This section reports the formation energy, bulk modulus and shear modulus of 12 crystals of three elements. The values were calculated with the unnamed plane-wave code, using PBE.

```
crystal,formation energy (eV/atom),bulk modulus (GPa),shear modulus (GPa)
GePb4C3 (P-43m),1.2741,61.42,32
Cu3AgO2 (R-3m),-0.3489,65.98,10
Li2SiO3 (Cmc2_1),-2.5357,73.74,51
Fe8CN (Fm-3m),0.0396,87.15,23
TiCd2O4 (Pbam),-1.8509,138.67,45
ScNbO4 (C2/c),-3.0358,145.95,48
HfSnO4 (C2/m),-2.5022,159.95,46
Al5GaN6 (P31m),-1.2158,189.78,117
HfWO4 (P-1),-2.4325,227.31,101
TiNb3O8 (Cmmm),-2.6395,228.64,96
Ti5Nb2N7 (C2/m),-1.5066,284.96,175
Ta7NbC8 (C2/m),-0.6569,321.63,216
```

The lowest bulk modulus was calculated for GePb4C3, 61.42 GPa, whereas Ta7NbC8 reaches the highest bulk modulus in the set, 321.63 GPa. A broad positive relation between bulk modulus and shear modulus is observed: a higher bulk modulus mostly goes with a higher shear modulus. Compare TiCd2O4 and Li2SiO3: the bulk modulus is higher for TiCd2O4 (138.67 GPa against 73.74 GPa), whereas the shear modulus of TiCd2O4 is lower (45 GPa against 51 GPa). This does not follow the tendency. Separating the 4 crystals that contain niobium from the others gives mean bulk moduli of 245.29 GPa and 125.50 GPa, respectively.